Sheets that contain antimony compared by ionisation energy, in-plane Young's modulus, band gap and electron affinity

Calculated values only: ionisation energy, in-plane Young's modulus, band gap and electron affinity of 6 sheets that contain antimony, obtained with VASP at the r2SCAN level.

```
crystal	ionisation energy (eV)	in-plane Young's modulus (N/m)	band gap (eV)	electron affinity (eV)
BiSbI6	6.484	12.6	2.572	3.912
AlBSb2	4.996	60.4	0.909	4.087
BSb	4.661	92.8	0.452	4.209
PbSb2Te4	5.268	78.5	0.992	4.275
BaSb2Te4	5.566	64.2	1.014	4.552
Ge2Sb2S5	5.541	146.0	0.765	4.776
```

The band gap ranges from 0.452 eV for BSb to 2.572 eV for BiSbI6. Sorting by ionisation energy puts the crystals roughly, but not strictly, in order of rising band gap. Ge2Sb2S5 and AlBSb2 go against this: Ge2Sb2S5 has the higher ionisation energy (5.541 eV against 4.996 eV), yet its band gap is smaller, 0.765 eV against 0.909 eV.